Debye temperature and longitudinal speed of sound in a set of crystals of three elements

The table lists the Debye temperature and longitudinal speed of sound of 16 crystals of three elements. All values were calculated with PET-OMAD-S in UPET.

| crystal | structure | elastic Debye temperature (K) | longitudinal speed of sound (km/s) |
|---|---|---|---|
| CsKS | P4/nmm | 152.7 | 2.902 |
| TiSnS4 | I-4 | 184.8 | 2.785 |
| Ga5Sb4As | R3m | 244.2 | 3.970 |
| Y3Zn2Ag | P-3m1 | 247.7 | 3.993 |
| BaMoO4 | I4_1/a | 286.9 | 4.281 |
| Sc3AlIr4 | Im-3m | 346.2 | 4.851 |
| Zn4SO3 | P-43m | 352.1 | 5.554 |
| SrAgO2 | P4/mmm | 366.7 | 4.986 |
| Nb4Se3S | P-6m2 | 379.5 | 5.532 |
| HfSiC2 | P3m1 | 385.4 | 5.693 |
| TiPdSi2 | Pmn2_1 | 393.6 | 6.004 |
| AlGaS3 | C2/m | 435.5 | 6.208 |
| Al3As2N | Cmc2_1 | 450.5 | 6.482 |
| LaIn2N3 | P-3m1 | 474.0 | 5.898 |
| TaVC2 | P-6m2 | 573.5 | 6.883 |
| Sc5InN6 | P-3m1 | 746.2 | 8.524 |

No crystal in the table has a Debye temperature above that of Sc5InN6, which is 746.2 K. None has a Debye temperature below that of CsKS, which is 152.7 K. The table shows a tendency. The longitudinal speed of sound mostly grows with the Debye temperature. Compare LaIn2N3 with AlGaS3. The Debye temperature is higher for LaIn2N3 (474.0 K against 435.5 K). The longitudinal speed of sound is lower for LaIn2N3 (5.898 km/s against 6.208 km/s). This runs against the tendency.